## Density of states near the Fermi level and density across a set of crystals that contain hafnium

Here we look at 8 crystals that contain hafnium. For each one, the density of states near the Fermi level and density were computed with RPBE, using GPAW, and the results are collected in the table.

```
crystal              DOS within 0.2 eV of the Fermi level (states/eV per atom)  density (g/cm³)
Ca3Hf3Al2C2 (P-4m2)                                                      0.337            5.767
HfC (rock salt)                                                          0.139           12.317
HfTa3C4 (Pm-3m)                                                          0.291           13.659
HfN (rock salt)                                                          0.322           13.358
HfPt (CsCl type)                                                         0.820           16.425
HfAl3 (I4/mmm)                                                           0.326            6.071
ZrHfTi2Si4 (Pm)                                                          0.297            5.974
HfRh3 (Cu3Au type)                                                       0.946           12.849
```

Start by finding the ends of the range. HfRh3 has the highest density of states near the Fermi level in the table, 0.946 states/eV per atom, and HfC has the lowest density of states near the Fermi level, 0.139 states/eV per atom. It is worth checking whether density of states near the Fermi level and density are related. In this table they show no clear connection.